The table lists maximum gap near the Fermi level, maximum atomic spin moment and substitution energy for 6 point defects in crystals that contain phosphorus. All values were calculated with r2SCAN+D3(BJ) in the unnamed code.

```json
[
  {"crystal": "AsPO4", "crystal structure": "Pnma", "defect": "Si-doped, cell of 48 atoms", "max. gap near the Fermi level (eV)": 4.59, "max. spin moment of an atom (μB)": 0.6, "substitution energy (eV)": 0.9},
  {"crystal": "AlP", "crystal structure": "zinc blende", "defect": "V-doped, cell of 54 atoms", "max. gap near the Fermi level (eV)": 1.14, "max. spin moment of an atom (μB)": 1.8, "substitution energy (eV)": 1.3},
  {"crystal": "TiPBr", "crystal structure": "P3m1", "defect": "Ge-doped, cell of 27 atoms", "max. gap near the Fermi level (eV)": 0.71, "max. spin moment of an atom (μB)": 0.2, "substitution energy (eV)": 2.2},
  {"crystal": "MgGeP2", "crystal structure": "I-42d", "defect": "Ag-doped, cell of 40 atoms", "max. gap near the Fermi level (eV)": 1.20, "max. spin moment of an atom (μB)": 0.1, "substitution energy (eV)": 2.3},
  {"crystal": "GaP", "crystal structure": "zinc blende", "defect": "W-doped, cell of 32 atoms", "max. gap near the Fermi level (eV)": 0.55, "max. spin moment of an atom (μB)": 0.5, "substitution energy (eV)": 3.1},
  {"crystal": "Zn2PN3", "crystal structure": "Cmc2_1", "defect": "Se-doped, cell of 36 atoms", "max. gap near the Fermi level (eV)": 1.30, "max. spin moment of an atom (μB)": 0.1, "substitution energy (eV)": 4.1}
]
```

Maximum atomic spin moment and substitution energy tend to move in opposite directions. Where the maximum atomic spin moment is larger, the substitution energy is mostly lower. Compare V-doped AlP with Si-doped AsPO4. V-doped AlP has the larger maximum atomic spin moment (1.8 μB against 0.6 μB), but its substitution energy is higher (1.3 eV against 0.9 eV).